Computed mean nearest-neighbour distance, work function and surface energy of films that contain aluminium

Calculated mean nearest-neighbour distance, work function and surface energy for 9 films that contain aluminium are given in the table. The calculations used PBEsol as implemented in GPAW.

```json
[
  {"crystal": "Al2NiRu(110)", "crystal structure": "P4/mmm", "film": "4.2 Å", "mean nearest-neighbour distance (Å)": 2.47, "work function (eV)": 4.839, "surface energy (J/m²)": 2.307},
  {"crystal": "AlNi(11-20)", "crystal structure": "R-3m", "film": "4.1 Å", "mean nearest-neighbour distance (Å)": 2.44, "work function (eV)": 4.410, "surface energy (J/m²)": 2.022},
  {"crystal": "V2ZnAl(110)", "crystal structure": "P4/mmm", "film": "5.5 Å", "mean nearest-neighbour distance (Å)": 2.54, "work function (eV)": 4.300, "surface energy (J/m²)": 2.139},
  {"crystal": "V2Al5(100)", "crystal structure": "P4/mbm", "film": "9.0 Å", "mean nearest-neighbour distance (Å)": 2.62, "work function (eV)": 4.242, "surface energy (J/m²)": 2.082},
  {"crystal": "Al2Co(11-20)", "crystal structure": "P-3m1", "film": "6.9 Å", "mean nearest-neighbour distance (Å)": 2.38, "work function (eV)": 4.171, "surface energy (J/m²)": 1.773},
  {"crystal": "AlGa(010)", "crystal structure": "Cm", "film": "8.9 Å", "mean nearest-neighbour distance (Å)": 2.76, "work function (eV)": 3.991, "surface energy (J/m²)": 0.899},
  {"crystal": "TiAl3Cu(11-20)", "crystal structure": "P3m1", "film": "8.3 Å", "mean nearest-neighbour distance (Å)": 2.54, "work function (eV)": 3.989, "surface energy (J/m²)": 1.415},
  {"crystal": "SrAl2Ga2(010)", "crystal structure": "Imm2", "film": "6.7 Å", "mean nearest-neighbour distance (Å)": 2.76, "work function (eV)": 3.921, "surface energy (J/m²)": 0.876},
  {"crystal": "Ba3Al2Si2(100)", "crystal structure": "Immm", "film": "10.6 Å", "mean nearest-neighbour distance (Å)": 2.90, "work function (eV)": 2.988, "surface energy (J/m²)": 0.882}
]
```

- SrAl2Ga2(010) shows the lowest surface energy (0.876 J/m²), and Al2NiRu(110) the highest (2.307 J/m²).
- The work function and the surface energy broadly rise together. Crystals with a larger work function mostly also have a higher surface energy.
- This does not hold for AlNi(11-20) and V2ZnAl(110). Although the work function of AlNi(11-20) is larger (4.410 eV compared with 4.300 eV), its surface energy is lower (2.022 J/m² compared with 2.139 J/m²).